Results for films with (110) faces: surface energy and work function

The following table gives the surface energy and work function for 12 films with (110) faces. The values are results of PBE calculations run in VASP 6.6.1.

```
crystal,crystal structure,film,surface energy (J/m²),work function (eV)
Hf3TiC2N2(110),P4mm,9.1 Å,1.43,3.011
W(110),bcc,9.0 Å,3.25,4.844
LaB5C(110),P4mm,14.7 Å,1.95,4.486
Al3In(110),Pmmm,4.8 Å,0.61,4.131
Co(110),fcc,11.2 Å,2.46,4.424
HfTa2Mo2C5(110),C2/m,5.9 Å,2.84,3.873
Ru(110),fcc,5.4 Å,2.78,4.598
In(110),bcc,10.7 Å,0.29,3.724
LiAl2Ni(110),Heusler,6.2 Å,1.24,3.882
CuAu(110),P4/mmm,4.0 Å,1.09,5.005
TiMo4(110),I4/m,5.0 Å,3.09,3.868
InTe(110),rock salt,15.6 Å,0.30,4.289
```

Knowledge of the surface energy of a crystal in this table gives little indication of its work function. Of all crystals listed, W(110) shows the highest surface energy (3.25 J/m²). At the other end of the range stands In(110), with 0.29 J/m². Separating out the 3 crystals that contain indium gives a mean surface energy of 0.40 J/m² for this subset and 2.24 J/m² for the others.